The table lists the maximum atomic spin moment and density of states near the Fermi level of 13 films that contain nickel. All values were calculated with PW91 in SIESTA. The geometries come from an earlier relaxation with PBEsol.

```
crystal,crystal structure,film,max. spin moment of an atom (μB),DOS within 0.2 eV of the Fermi level (states/eV per atom)
Fe2Ni2AsP(11-20),R-3m,3.7 Å,2.32,0.567
MnFeNiPd(110),P4mm,3.8 Å,4.13,0.863
NiCu(10-10),R-3m,5.7 Å,0.64,1.044
Ni2Cu3(001),C2/m,5.3 Å,0.38,1.055
FeCo3Ni3Pd2(11-20),–,"8 Å, Fe at the surface",3.31,1.141
MnNi3(111),Cu3Au type,6.1 Å,3.74,1.144
CoNiPd(11-20),–,"8 Å, Pd at the surface",2.04,1.157
FeNi3(100),I4/mmm,5.2 Å,3.08,1.163
Mn2CoNi(110),P4/mmm,4.0 Å,3.47,1.168
CoNiPt2(110),Pmmm,8.6 Å,2.00,1.168
Co3Ni3Pd2Pt(11-20),–,"8 Å, Pt at the surface",2.05,1.218
InCo3Ni3Pd2(11-20),–,"8 Å, In at the surface",1.90,1.218
NiPd(10-10),R-3m,3.8 Å,0.95,1.653
```

- Knowing the density of states near the Fermi level of a crystal here says little about its maximum atomic spin moment.
- MnFeNiPd(110) has the largest maximum atomic spin moment in the table, 4.13 μB. Ni2Cu3(001) has the smallest, 0.38 μB.
- MnNi3(111) and CoNiPd(11-20) match closely in density of states near the Fermi level (1.144 states/eV per atom, 1.157 states/eV per atom). Yet the maximum atomic spin moment of MnNi3(111) is 3.74 μB, while that of CoNiPd(11-20) is 2.04 μB.